Using r2SCAN+D3(BJ) in GPAW, I worked out the band gaps for 7 crystals of space group C2/m, and these calculated values make up the table below. The mean atomic mass is fixed by the formula, so it is not one of the calculated results.

| crystal | band gap (eV) | mean atomic mass (u) |
|---|---|---|
| AlB3N4 | 3.13 | 14 |
| ZnPS3 | 2.53 | 39 |
| Zr3HfS8 | 1.19 | 59 |
| Ge3As2P | 0.66 | 66 |
| AlTe | 1.79 | 77 |
| ZrHfSe4 | 0.68 | 98 |
| Sb6Te7Se2 | 0.34 | 119 |

There is a general tendency for the band gap to be smaller where the mean atomic mass is higher. AlTe goes against this. Its mean atomic mass is higher than that of Zr3HfS8 (77 u against 59 u), yet its band gap is larger (1.79 eV against 1.19 eV). The band gap is largest for AlB3N4, at 3.13 eV, and smallest for Sb6Te7Se2, at 0.34 eV.